## Calculated elastic constant C33, elastic constant C13 and shear modulus of crystals of space group R3m

What follows is a table of 11 crystals of space group R3m together with their elastic constant C33, elastic constant C13 and shear modulus, each value calculated with PET-MAD-S 1.6+D3(BJ) in UPET 0.3.1.

| crystal | C33 (GPa) | C13 (GPa) | shear modulus (GPa) |
|---|---|---|---|
| Ga2TeSe | 34 | 9.86 | 18.46 |
| In4TeSe2S | 39 | 13.70 | 15.38 |
| AlGa4Sb5 | 101 | 27.09 | 28.13 |
| GaAgTeS | 76 | 29.14 | 13.12 |
| ZnCd4Te3Se2 | 78 | 30.11 | 15.24 |
| Cd2TeSe | 71 | 31.30 | 14.00 |
| Ga5Sb2P3 | 144 | 33.77 | 39.78 |
| Al5SbAs3P | 139 | 35.06 | 37.56 |
| ZnS | 145 | 47.06 | 33.41 |
| Al2PN | 299 | 75.61 | 67.86 |
| YSc2Al2N5 | 486 | 76.92 | 151.93 |

The highest shear modulus in this set belongs to YSc2Al2N5 (151.93 GPa), and the lowest shear modulus belongs to GaAgTeS (13.12 GPa). Across the table, crystals with a higher shear modulus mostly have a higher elastic constant C33 as well, although the link is not strict.

The comparison between Ga2TeSe and GaAgTeS departs from this pattern, since Ga2TeSe has the higher shear modulus, 18.46 GPa against 13.12 GPa, while its elastic constant C33 is lower, 34 GPa against 76 GPa. Averaged over the 4 crystals that contain aluminium, the shear modulus is 71.37 GPa. For the rest of the table the mean is 21.34 GPa. Whether every crystal listed here can actually be made is not something these calculations reveal, and some are known only as hypothetical structures.